**Minimum direct gap and density, computed for crystals of space group Pbcn**

This table lists minimum direct gap and density for 8 crystals of space group Pbcn, all calculated with PBEsol in the unnamed code.

```
crystal,minimum direct gap (eV),density (g/cm³)
SiO2,5.628,4.31
MgH2,3.517,1.48
ZnS2O5,3.340,3.49
ZnSe2O5,3.058,4.72
NbAlO4,2.850,5.08
TiO2,2.721,4.36
GeO2,1.897,6.27
SnO2,1.260,6.99
```

Crystals with a higher density mostly have a smaller minimum direct gap. One exception is SiO2 against MgH2: SiO2 has the higher density (4.31 g/cm³ versus 1.48 g/cm³), but its minimum direct gap is larger, 5.628 eV versus 3.517 eV.